# Crystals that contain cobalt and their degree of spin polarisation near the Fermi level and maximum atomic spin moment

Calculations with LDA, carried out in VASP, yielded the degree of spin polarisation near the Fermi level and maximum atomic spin moment of the 12 crystals that contain cobalt shown in the table. Relaxation of the crystal structures had been carried out with PBE before these calculations. The mean atomic mass follows from the composition and is therefore not a calculated result.

```
crystal,structure,degree of spin polarisation (%),mean atomic mass (u),max. spin moment of an atom (μB)
LuCo2,cubic Laves,46,97.61,0.940
FeCoB,Fmmm,25,41.86,1.667
CoNi2Pd,P4/mmm,66,70.68,1.748
Fe4Co3Ni,Im-3m,74,57.36,2.639
La2CoSnO6,Fm-3m,2,55.15,0.105
FeCoNiPd,P4mm,65,69.97,2.677
YCoCu,Imma,32,70.46,0.412
CoWGe,P-62m,15,105.13,0.407
VCo2Pb,Heusler,27,94.00,0.896
FeCo,CsCl type,63,57.39,2.676
Fe2CoPd,I4/mmm,61,69.26,2.662
MnFe2CoNi2,P2/m,40,57.16,3.030
```

Values of degree of spin polarisation near the Fermi level extend from 2 %, calculated for La2CoSnO6, up to 74 %, calculated for Fe4Co3Ni. In most cases, the maximum atomic spin moment is larger where the degree of spin polarisation near the Fermi level is higher. An exception is formed by CoNi2Pd and MnFe2CoNi2: CoNi2Pd has the higher degree of spin polarisation near the Fermi level (66 % against 40 %), yet its maximum atomic spin moment is smaller (1.748 μB against 3.030 μB). The 3 crystals that contain palladium have a mean degree of spin polarisation near the Fermi level of 64 %, against 36 % for the remaining ones.